**Calculated values of density of states near the Fermi level and defect formation energy for point defects in crystals that contain silicon**

Using VASP with PBEsol, I obtained the density of states near the Fermi level and defect formation energy of 17 point defects in crystals that contain silicon, listed in the table below.

```
crystal      crystal structure                                                                         defect  DOS within 0.4 eV of the Fermi level (states/eV per atom)  defect formation energy (eV)
Ti3Co3Si2Ge              P-62m                                            Ge-on-Si antisite, cell of 27 atoms                                                       0.73                         0.519
Ta5Si3                P6_3/mcm                                                   Si vacancy, cell of 31 atoms                                                       0.63                         2.276
Ti2TaNbSi4                Pmmm                              Nb-on-Si antisite (site 2 of 2), cell of 32 atoms                                                       0.58                         1.212
Pt2Si                   I4/mmm                                            Si-on-Pt antisite, cell of 24 atoms                                                       0.36                         1.048
BaSrSi4                   P2/m                                                   Ba vacancy, cell of 23 atoms                                                       0.35                         2.812
TiNbSi4                   F222                                    Si vacancy (10-fold site), cell of 35 atoms                                                       0.35                         2.721
TaSiAs                  P4/nmm                                              As interstitial, cell of 25 atoms                                                       0.34                         6.630
ZrTiSi4                   P2/c                                               O interstitial, cell of 37 atoms                                                       0.33                        -1.698
NiPdSi4                   R-3m                                               C interstitial, cell of 25 atoms                                                       0.29                         2.602
NiPtSi2                 Pmc2_1                                              Pt interstitial, cell of 33 atoms                                                       0.26                         0.568
CoSi2                     R-3m  Si-on-Co antisite, −2.25% biaxial strain in the (111) plane, cell of 24 atoms                                                       0.25                         0.922
CoNiPtSi6                 P3m1                                                   Ni vacancy, cell of 35 atoms                                                       0.25                         2.828
Si4Ge3C                    R3m                                     Si vacancy (site 1 of 4), cell of 31 atoms                                                       0.22                         1.755
Si3C                      P3m1                                     Si vacancy (site 8 of 9), cell of 35 atoms                                                       0.20                        -0.789
Si4GeC                    P3m1                                                    C vacancy, cell of 23 atoms                                                       0.19                        -1.162
Si2GeC                      P1                                      C vacancy (site 2 of 3), cell of 35 atoms                                                       0.15                         1.528
WMoSi4                    Cmmm                                                    W vacancy, cell of 35 atoms                                                       0.13                         3.462
```

For these crystals, knowing the defect formation energy says little about the density of states near the Fermi level. The 3 crystals that contain tantalum have a mean density of states near the Fermi level of 0.52 states/eV per atom, compared with 0.29 states/eV per atom for the others.

The defects are neutral, and their energies are for atoms exchanged with the pure elements.